### Calculated substitution energy and distance to the site's neighbours for point defects in crystals that contain aluminium

Calculations with PBEsol in VASP supplied the substitution energy and distance to the site's neighbours shown for the 14 point defects in crystals that contain aluminium in this table.

| crystal | crystal structure | defect | substitution energy (eV) | mean distance to neighbours (Å) |
|---|---|---|---|---|
| AlP | wurtzite | S-doped, cell of 36 atoms | 0.326 | 2.425 |
| Al2Cu | Immm | Sn-doped, cell of 27 atoms | 0.850 | 2.824 |
| AlGaAsP | R3m | Ge-doped, cell of 28 atoms | 1.738 | 2.428 |
| AlBP2 | P3m1 | Ge-doped, cell of 36 atoms | 0.045 | 2.449 |
| TaAlFe2 | Heusler | Mn-doped, cell of 32 atoms | 0.492 | 2.529 |
| Al2Ru | I4/mmm | Fe-doped, −0.5% biaxial strain in the (001) plane, cell of 27 atoms | 0.929 | 2.753 |
| GaAl3N4 | Pm | Zn-doped, cell of 32 atoms | 4.551 | 2.007 |
| Al4SbAs3 | Pmm2 | Te-doped, cell of 32 atoms | 0.311 | 2.723 |
| ScAl | CsCl type | Zr-doped, cell of 32 atoms | 0.277 | 2.908 |
| CaAl2 | cubic Laves | Si-doped, cell of 24 atoms | -0.127 | 2.793 |
| ScAl2InN4 | I-4 | Sn-doped, −1% biaxial strain in the (001) plane, cell of 32 atoms | 1.308 | 2.139 |
| Al3Pt2 | P-3m1 | Ni-doped, cell of 30 atoms | 1.084 | 2.631 |
| Al3AsPN | Imm2 | Ge-doped, cell of 30 atoms | 1.330 | 2.354 |
| ScAlGaN3 | I4mm | Hg-doped, −2% biaxial strain in the (001) plane, cell of 30 atoms | 6.819 | 2.331 |

As a rule, though with exceptions, a crystal whose substitution energy is higher has a smaller distance to the site's neighbours. Among the crystals that break the pattern are Sn-doped Al2Cu and Ge-doped AlBP2, where a higher substitution energy for Sn-doped Al2Cu (0.850 eV against 0.045 eV) goes with a larger distance to the site's neighbours (2.824 Å against 2.449 Å). Of the crystals in the table, Zr-doped ScAl has the largest distance to the site's neighbours, at 2.908 Å, and Zn-doped GaAl3N4 has the smallest, at 2.007 Å. Taking only the 4 crystals that contain nitrogen, the distance to the site's neighbours averages 2.208 Å, whereas the others average 2.646 Å.

These are neutral defects, and each energy refers to exchanging atoms with the pure elements.